Here we have calculated the band gaps for 10 crystals that contain sulfur, using r2SCAN as the method and GPAW as the program, and collected the results in a table. For these calculations we started from crystal structures that had been relaxed with LDA. The mean atomic mass is listed only for comparison, since it can be found from the formula without any calculation.

\begin{tabular}{lrrr}
\hline
crystal & structure & mean atomic mass (u) & band gap (eV) \\
\hline
Li4Fe4TeSe3S4 & P3m1 & 46 & 0.00 \\
SnS2 & I-42d & 61 & 2.08 \\
Li4Fe4Te3SeS4 & P3m1 & 53 & 0.00 \\
K2S & antifluorite & 37 & 2.97 \\
Pt2TeSeS2 & Cm & 110 & 0.00 \\
TaVS5 & Pm & 56 & 0.00 \\
ZnIn2Se2S2 & Cmm2 & 74 & 1.58 \\
Sc2SeS2 & I-4m2 & 47 & 0.70 \\
ZnGa2Se2S2 & Cmm2 & 61 & 1.96 \\
ZnS & wurtzite & 49 & 3.00 \\
\hline
\end{tabular}

The band gap and the mean atomic mass do not seem to follow each other in any clear way for the crystals listed.